### Table of density of states near the Fermi level and Fermi velocity for crystals of three elements

For 10 crystals of three elements, the table gives the density of states near the Fermi level and Fermi velocity as calculated with AM05 in VASP 6.6.1. The crystal structures were relaxed beforehand with PBEsol, a different method from the one used for these values. One column is not a calculated result: the mean atomic mass, which is fixed by the formula.

\begin{tabular}{lrrr}
\hline
crystal & mean atomic mass (u) & DOS within 0.2 eV of the Fermi level (states/eV per atom) & mean Fermi velocity (×10⁵ m/s) \\
\hline
ScNbPt2 (Amm2) & 132 & 0.671 & 3.21 \\
Mn2PtMo (F-43m) & 100 & 1.141 & 2.41 \\
Li2GaRh (F-43m) & 47 & 0.331 & 7.77 \\
Mn2AsCl (P3m1) & 55 & 0.866 & 1.88 \\
MnFe2Co (P4/mmm) & 56 & 1.149 & 2.04 \\
ScVPt2 (Amm2) & 122 & 0.832 & 2.54 \\
AgAuRh2 (P2/m) & 128 & 1.371 & 3.18 \\
VCrN2 (I4mm) & 33 & 0.476 & 3.82 \\
ScPt2W (Amm2) & 155 & 0.481 & 2.92 \\
ScTaPt2 (Amm2) & 154 & 0.647 & 3.25 \\
\hline
\end{tabular}

At the top of the range of Fermi velocity is Li2GaRh with 7.77 ×10⁵ m/s. At the bottom is Mn2AsCl with 1.88 ×10⁵ m/s. In most cases, a crystal with a higher density of states near the Fermi level has a lower Fermi velocity.

Against this tendency, AgAuRh2 has a higher density of states near the Fermi level than Mn2AsCl (1.371 states/eV per atom against 0.866 states/eV per atom) and still a higher Fermi velocity (3.18 ×10⁵ m/s against 1.88 ×10⁵ m/s). A second exception involves ScNbPt2 and ScPt2W. ScNbPt2 has the higher density of states near the Fermi level (0.671 states/eV per atom against 0.481 states/eV per atom), yet its Fermi velocity of 3.21 ×10⁵ m/s is higher than the 2.92 ×10⁵ m/s found for ScPt2W. For ScVPt2 2.54 ×10⁵ m/s, ScNbPt2 3.21 ×10⁵ m/s, ScTaPt2 3.25 ×10⁵ m/s, where a single element moves down its group, the Fermi velocity rises every time. Grouping the crystals helps here: the 3 that contain manganese have a mean Fermi velocity of 2.11 ×10⁵ m/s, the rest a mean of 3.81 ×10⁵ m/s.